# Project table of crystals that contain germanium with formation energy and volume per atom

This table holds the formation energy and volume per atom for 10 crystals that contain germanium. None of it is measured: the numbers were computed with SCAN, using VASP. Unlike the other columns, the mean atomic mass is simply worked out from the formula.

\begin{tabular}{lrrr}
\hline
crystal & formation energy (eV/atom) & mean atomic mass (u) & volume per atom (Å³) \\
\hline
HfGeO4 (P2\_1/c) & -2.80 & 52.5 & 10.8 \\
HfTiGe2O8 (P-1) & -2.69 & 41.6 & 10.4 \\
SiGeO4 (F-43m) & -2.35 & 27.5 & 18.6 \\
TiGe (rock salt) & -0.57 & 60.2 & 16.9 \\
NiPdGe (P4/nmm) & -0.51 & 79.2 & 13.3 \\
Pd2Pt2GeSn (Pmmm) & -0.49 & 132.4 & 17.5 \\
W2MoSi4Ge2 (Fmm2) & -0.21 & 80.1 & 13.8 \\
Si5Ge7 (Pm) & 0.02 & 54.1 & 21.6 \\
SiGe (P-3m1) & 0.03 & 50.4 & 21.3 \\
SiGeSn3 (Pm) & 0.12 & 91.4 & 29.4 \\
\hline
\end{tabular}

Where the formation energy is higher, the volume per atom is usually larger too. Take W2MoSi4Ge2 (formation energy -0.21 eV/atom, volume per atom 13.8 Å³) and SiGeO4 (formation energy -2.35 eV/atom, volume per atom 18.6 Å³). The first has the higher formation energy, but its volume per atom is smaller, which goes against the trend. No crystal in the table has a volume per atom above that of SiGeSn3 (29.4 Å³) or below that of HfTiGe2O8 (10.4 Å³).